Distance to the site's neighbours and substitution energy across point defects in crystals that contain titanium

These are calculated values, not measured ones: distance to the site's neighbours and substitution energy for 8 point defects in crystals that contain titanium, computed with MACE-MPA-0 using MACE 0.3.16.

```
crystal	crystal structure	defect	mean distance to neighbours (Å)	substitution energy (eV)
TiSn2Se6	–	I-doped, sheet, cell of 27 atoms	3.179	-0.32
TiSi	Cmmm	W-doped, cell of 32 atoms	2.740	1.36
TiAlRu2	Heusler	Fe-doped, cell of 32 atoms	2.645	0.61
TiFe4Si3	P4/mmm	Ge-doped, cell of 32 atoms	2.414	1.20
TiTaNbC3	P3m1	Zr-doped, cell of 24 atoms	2.271	0.22
Ti2NbN3	P-3m1	C-doped, cell of 24 atoms	2.116	1.48
SrTiO3	cubic perovskite	Nb-doped, cell of 35 atoms	2.006	1.13
TiGeO3	–	Sb-doped, sheet, cell of 30 atoms	1.995	0.34
```

I-doped TiSn2Se6 sits at the low end with a substitution energy of -0.32 eV, and C-doped Ti2NbN3 at the high end with 1.48 eV. The substitution energy does not follow the distance to the site's neighbours in any clear way across these crystals. Compare Nb-doped SrTiO3 and Sb-doped TiGeO3: almost equal in distance to the site's neighbours (2.006 Å vs. 1.995 Å), yet the substitution energy differs clearly (1.13 eV vs. 0.34 eV). Defects are taken as neutral, and atoms removed or added are exchanged with the pure elements.